For 10 point defects in crystals that contain silicon, the outward shift of the neighbours and defect formation energy listed in the table are results of calculations carried out with UPET 0.3.1 at the PET-OMat-S level.

| crystal | crystal structure | defect | mean outward shift of neighbours (Å) | defect formation energy (eV) |
|---|---|---|---|---|
| SiC | R3m | Si-on-C antisite (site 5 of 5), cell of 40 atoms | 0.2 | 3.919 |
| ZrPtSi2 | Pmma | Zr-on-Pt antisite, cell of 32 atoms | 0.2 | 0.721 |
| Si3GeSn2C4 | R3m | C vacancy (site 2 of 4), cell of 29 atoms | 0.1 | 0.996 |
| WMoSi4 | C2/m | Si vacancy (next to 3 Mo, 5 Si and 2 W), cell of 35 atoms | 0.0 | 2.061 |
| GeSiC2 | P-4m2 | C vacancy (next to 4 Ge), cell of 31 atoms | 0.0 | 1.672 |
| SiGe2 | P3m1 | Si-on-Ge antisite (site 8 of 8), cell of 36 atoms | 0.0 | 0.021 |
| PdPtSi2 | P2_1/m | Pd vacancy, cell of 31 atoms | −0.1 | 1.749 |
| PtSi | Pnma | Pt vacancy, cell of 31 atoms | −0.1 | 0.525 |
| SiGe2Pb | P3m1 | Ge vacancy (next to 1 Pb and 3 Si), cell of 31 atoms | −0.5 | 0.559 |
| SiGe6 | R-3m | Si vacancy, cell of 55 atoms | −0.5 | 2.158 |

Knowing the defect formation energy of a crystal in this set says little about its outward shift of the neighbours, since the two vary without any evident pattern. The defect formation energy spans the range from 0.021 eV for the Si-on-Ge antisite in SiGe2 to 3.919 eV for the Si-on-C antisite in SiC.

The defect energies are for neutral defects, with atoms exchanged with the pure elements.